This table holds 8 crystals with the fcc structure. Each row gives the Drude plasma energy and product of resistivity and mean free path, calculated with PBEsol in Elk. PBE provides the relaxed structures. The calculations here start from them.

| crystal | Drude plasma energy (eV) | resistivity × mean free path (×10⁻¹⁶ Ω m²) |
|---|---|---|
| Cu | 8.8 | 6.8 |
| Au | 8.7 | 8.7 |
| Ir | 10.4 | 3.8 |
| Pd | 7.1 | 4.3 |
| Pt | 8.5 | 3.5 |
| Pb | 8.9 | 8.5 |
| Re | 9.4 | 4.6 |
| Al | 12.5 | 5.0 |

Au has the largest product of resistivity and mean free path in the table, at 8.7 ×10⁻¹⁶ Ω m². Pt has the smallest, at 3.5 ×10⁻¹⁶ Ω m². The Drude plasma energy neither rises nor falls in any clear way with the product of resistivity and mean free path here.